For 8 crystals of two elements, the table gives the minimum direct gap and volume per atom as r2SCAN+SOC calculations in the unnamed plane-wave code yield them.

```
crystal            minimum direct gap (eV)  volume per atom (Å³)
Si4Ge (C2/m)                          1.11                20.619
GeC (P3m1)                            3.51                11.906
Si11Ge (P3m1)                         1.67                20.352
B4C (R-3m)                            1.83                 7.373
GeC (zinc blende)                     3.74                11.912
SbF3 (Fm-3m)                          3.99                11.131
YF3 (Fm-3m)                           6.84                10.541
Al2Ru (Fddd)                          1.32                13.744
```

At the top of the range in volume per atom stands Si4Ge with 20.619 Å³. At the bottom stands B4C with 7.373 Å³. A larger minimum direct gap usually goes with a smaller volume per atom, although the trend is not strict.

GeC (zinc blende) and B4C run against this trend: GeC (zinc blende) has the larger minimum direct gap (3.74 eV against 1.83 eV), yet its volume per atom is larger, 11.912 Å³ against 7.373 Å³. Of the crystals in the table, 4 contain germanium. Their mean volume per atom is 16.197 Å³, against 10.697 Å³ for the remainder.